## Maximum zone-centre phonon frequency without LO shift and minimum optical phonon frequency across crystals that contain bismuth

The values in this table are maximum zone-centre phonon frequency without LO shift and minimum optical phonon frequency for 7 crystals that contain bismuth, calculated in SevenNet at the SevenNet-0 level.

```
crystal,structure,"max. phonon at Γ, no LO shift (cm⁻¹)",min. optical phonon at Γ (cm⁻¹)
LaPb2BiO6,P4/mmm,618.89,-180.96
GaBiO3,R-3c,650.60,-150.77
NaPb2BiO6,P4mm,605.83,-99.81
Au3Bi2,P-3m1,106.50,33.54
GaInBi2O6,P-6m2,595.36,45.72
GdPtBi,P4_2/mmc,135.45,49.88
GaBiN2,P3m1,551.40,56.66
```

At the top end of the minimum optical phonon frequency column sits GaBiN2 with 56.66 cm⁻¹. At the bottom end sits LaPb2BiO6 with −180.96 cm⁻¹. Crystals with a higher maximum zone-centre phonon frequency without LO shift tend to have a lower minimum optical phonon frequency, though this is a tendency rather than a strict rule. The trend does not hold everywhere. GaBiN2 has a higher maximum zone-centre phonon frequency without LO shift than Au3Bi2 (551.40 cm⁻¹ vs. 106.50 cm⁻¹), and still its minimum optical phonon frequency (56.66 cm⁻¹) is higher than that of Au3Bi2 (33.54 cm⁻¹). If you see a negative number among the phonon frequencies, read it as an imaginary frequency. That tells you the structure is not stable as it stands. One caveat: whether all of these crystals can be made is not something this kind of calculation answers, and some exist only on paper.